The density of states near the Fermi level and formation energy given here for 7 crystals of space group P-3m1 were calculated, with PBEsol as the method and CP2K as the code.

```
crystal,DOS within 0.2 eV of the Fermi level (states/eV per atom),formation energy (eV/atom)
Hf2Ta,1.3,0.169
Hf2Nb,0.9,0.152
HfTa2C3,0.3,-0.895
Hf2V,0.9,0.167
Ni2Pd,1.6,0.074
BaSrSi4,0.3,-0.413
Nb4BP2C,0.3,-0.913
```

- As a rule, the density of states near the Fermi level tends to be higher where the formation energy is higher.
- Against the tendency, the density of states near the Fermi level of Hf2V is lower than that of Ni2Pd (0.9 states/eV per atom against 1.6 states/eV per atom), even though Hf2V has the higher formation energy (0.167 eV/atom against 0.074 eV/atom).
- Of all entries, Hf2Ta has the highest formation energy (0.169 eV/atom), while Nb4BP2C has the lowest (-0.913 eV/atom).
- Replacing one element by the one below it in the same group does not move the formation energy in a single direction: Hf2V 0.167 eV/atom, Hf2Nb 0.152 eV/atom, Hf2Ta 0.169 eV/atom.